For 18 crystals that contain germanium, the density and volume per atom were calculated with LDA in CP2K 2026.2 and are given in the table. No calculation lies behind the mean atomic mass. The formula fixes it.

```
crystal,structure,mean atomic mass (u),density (g/cm³),volume per atom (Å³)
GeBiSbTe4,R-3m,131,7.134,30.38
Y2GeSb2Te7,P3m1,116,6.294,30.50
VGe2SbTe5,P3m1,106,6.646,26.54
MgAg2GeSe4,I-4,79,5.292,24.65
ZrNiGe,half-Heusler,74,7.727,15.94
Ge4TeSeS2,Pmmm,70,5.546,21.01
PbGeO3,Cm,66,7.684,14.17
Si2Ge3Sn,P3m1,65,4.795,22.67
Si4Ge4PbC,Imm2,62,5.261,19.63
GeSeS,P3m1,61,5.068,20.06
SiGe,Cc,50,4.063,20.58
Si3Ge,Cm,39,3.121,20.87
Ge3N4,P6_3/m,39,5.465,11.89
Si5Ge3C4,Pm,34,4.313,13.04
Si9Ge,I-4,33,2.734,19.76
FeSiGeO6,P2,28,2.982,15.63
SiGeO4,F-43m,27,2.497,18.25
Si5GeC4,R3m,26,3.602,12.04
```

Volume per atom ranges from 11.89 Å³ for Ge3N4 to 30.50 Å³ for Y2GeSb2Te7. Crystals with a higher mean atomic mass mostly have a larger volume per atom as well. An exception: ZrNiGe, with mean atomic mass 74 u, has a volume per atom of 15.94 Å³, while Si3Ge, with mean atomic mass 39 u, has 20.87 Å³. So ZrNiGe has the higher mean atomic mass, but its volume per atom is smaller. Remark: with LDA, volumes are usually a little below measured ones, and densities a little above.